# Results for crystals that contain zirconium: bulk modulus, shear modulus and entropy at 298 K

For 14 crystals that contain zirconium, the bulk modulus, shear modulus and entropy at 298 K were computed with UPET using PET-OMAD-S. The values are collected in the table below.

| crystal | bulk modulus (GPa) | shear modulus (GPa) | entropy at 298 K (J/(K·mol of atoms)) |
|---|---|---|---|
| ZrV2B6 (R-3m) | 236.4 | 213 | 11 |
| ZrNb2B6 (R-3m) | 252.4 | 195 | 13 |
| Sc2ZrB6 (R-3m) | 194.0 | 191 | 12 |
| Zr2CN (P4/mmm) | 231.1 | 153 | 17 |
| ZrHf3N4 (P4/mmm) | 261.4 | 152 | 22 |
| ZrCO4 (I4_1/amd) | 214.7 | 117 | 12 |
| ZrMoSi (Pnma) | 170.2 | 106 | 25 |
| ZrHfCo4Si4 (Cmmm) | 185.3 | 105 | 23 |
| ZrHfGe2O8 (I-4) | 222.9 | 92 | 17 |
| ZrPdSi (Pnma) | 155.8 | 86 | 28 |
| ZrTi3Ni4Sn4 (P-43m) | 127.9 | 69 | 30 |
| ZrNi2Si2 (I4/mmm) | 167.6 | 67 | 25 |
| ZrTe (WC type) | 99.7 | 64 | 35 |
| Zr3Sn (Pm-3n) | 95.2 | 33 | 40 |

Broadly speaking, entropy at 298 K and shear modulus move in opposite directions: the crystals whose entropy at 298 K is higher mostly show a lower shear modulus. The tendency is not without exceptions. Thus Zr2CN has a higher entropy at 298 K than ZrCO4 (17 J/(K·mol of atoms) against 12 J/(K·mol of atoms)), yet its shear modulus is higher: 153 GPa compared with 117 GPa. Another departure concerns ZrMoSi, whose entropy at 298 K of 25 J/(K·mol of atoms) is higher than the 17 J/(K·mol of atoms) of ZrHfGe2O8. Even so, the shear modulus of ZrMoSi (106 GPa) is higher than that of ZrHfGe2O8 (92 GPa). Of the crystals listed, Zr3Sn has the highest entropy at 298 K, at 40 J/(K·mol of atoms), and ZrV2B6 the lowest, at 11 J/(K·mol of atoms). Of the crystals listed, 3 contain boron. Their mean entropy at 298 K is 12 J/(K·mol of atoms), against 25 J/(K·mol of atoms) for the remainder.